**Films that contain oxygen: ionisation energy and electron affinity**

GPAW was used with HSE06@PBE to calculate ionisation energy and electron affinity. The calculations cover 12 films that contain oxygen. The table below gives the results. The calculations start from structures that had already been relaxed with r2SCAN.

| crystal | crystal structure | film | ionisation energy (eV) | electron affinity (eV) |
|---|---|---|---|---|
| SnO2(001) | Pbcn | 10.5 Å | 8.568 | 6.4 |
| PbSO3(010) | P2_1/m | 10.8 Å | 6.880 | 2.7 |
| KIO3(11-20) | R3m | 9.2 Å | 6.937 | 2.6 |
| ZrSO(100) | P4/nmm | 9.0 Å | 6.476 | 3.8 |
| Bi2SeO2(101) | I4/mmm | 3.7 Å | 5.602 | 3.2 |
| HfGeO4(010) | Cmmm | 9.9 Å | 8.198 | 5.5 |
| NaHO(010) | P2_1/m | 8.4 Å | 5.664 | 1.4 |
| ZrHfO4(010) | Pmmn | 7.1 Å | 7.065 | 1.6 |
| HfMoO5(010) | Cm | 7.7 Å | 8.154 | 4.3 |
| CsRbO2(100) | Imm2 | 10.5 Å | 3.260 | 0.9 |
| YNbO4(010) | Imm2 | 13.2 Å | 7.846 | 2.4 |
| SiGeO4(001) | P-42_1m | 11.2 Å | 7.740 | 4.8 |

The ionisation energy is highest for SnO2(001) (8.568 eV) and lowest for CsRbO2(100) (3.260 eV). As a rule, the ionisation energy is higher in crystals whose electron affinity is larger. ZrSO(100) and YNbO4(010) are an example of an exception. Although the electron affinity of ZrSO(100) is larger, at 3.8 eV against 2.4 eV, its ionisation energy is lower, at 6.476 eV against 7.846 eV. Another exception is Bi2SeO2(101) compared with ZrHfO4(010). Bi2SeO2(101) has the larger electron affinity, at 3.2 eV against 1.6 eV. Its ionisation energy is nonetheless lower, at 5.602 eV against 7.065 eV.